**Calculated density of states near the Fermi level and maximum atomic spin moment of crystals that contain oxygen**

Each row holds one of 6 crystals that contain oxygen. The columns give the density of states near the Fermi level and maximum atomic spin moment, calculated with SCAN in VASP. The structures used here come from an earlier relaxation with PBE.

```
crystal             DOS within 0.2 eV of the Fermi level (states/eV per atom)  max. spin moment of an atom (μB)
SrRuO3 (Imma)                                                           1.079                             0.000
LaYTi2O6 (Pm)                                                           0.172                             0.810
Co2SO (R-3m)                                                            0.330                             2.318
Ba2NbRuO6 (P4/mmm)                                                      0.469                             0.001
Sr2ZrRuO6 (I4/m)                                                        0.738                             0.000
TiNbO4 (R-3m)                                                           0.643                             0.593
```

The highest density of states near the Fermi level in the table belongs to SrRuO3, at 1.079 states/eV per atom. The lowest belongs to LaYTi2O6, at 0.172 states/eV per atom. A higher density of states near the Fermi level tends to go with a smaller maximum atomic spin moment. The rule does not hold for every pair. Co2SO and LaYTi2O6 go against this tendency. Co2SO has the higher density of states near the Fermi level of the two (0.330 states/eV per atom against 0.172 states/eV per atom). Yet its maximum atomic spin moment is larger (2.318 μB against 0.810 μB). Among the crystals, 3 contain ruthenium. Their mean density of states near the Fermi level is 0.762 states/eV per atom, against 0.382 states/eV per atom for the rest.